The table below lists the volume per atom and minimum optical phonon frequency of 6 crystals that contain tantalum, all of which were calculated with SevenNet-l3i5 in SevenNet 0.13.0.

| crystal | volume per atom (Å³) | min. optical phonon at Γ (cm⁻¹) |
|---|---|---|
| YTaO4 (P4/nbm) | 12.50 | 38 |
| Na3Ta2NbO9 (P-3m1) | 12.72 | -108 |
| TaCoIrSi2 (Cmme) | 13.85 | -32 |
| TiTaAl4 (Amm2) | 16.14 | 135 |
| TiTaW (Imma) | 17.10 | 90 |
| TiTaSnC (P3m1) | 18.45 | -69 |

The minimum optical phonon frequency does not follow the volume per atom in any obvious pattern across this set of crystals. The minimum optical phonon frequency ranges from -108 cm⁻¹ for Na3Ta2NbO9, which has the lowest minimum optical phonon frequency, up to 135 cm⁻¹ for TiTaAl4, which has the highest minimum optical phonon frequency. Although the volume per atom of YTaO4 (12.50 Å³) is almost equal to that of Na3Ta2NbO9 (12.72 Å³), the two crystals differ clearly in minimum optical phonon frequency, with 38 cm⁻¹ and -108 cm⁻¹. Taking only the 3 crystals that contain titanium, the mean minimum optical phonon frequency is 52 cm⁻¹, while for the remaining crystals it is -34 cm⁻¹.

Whenever a frequency in the table is negative, it indicates an imaginary mode, and the structure is then not stable in this form. It should be kept in mind that calculations of this kind do not show whether all of these crystals can actually be made, and some of them exist only on paper.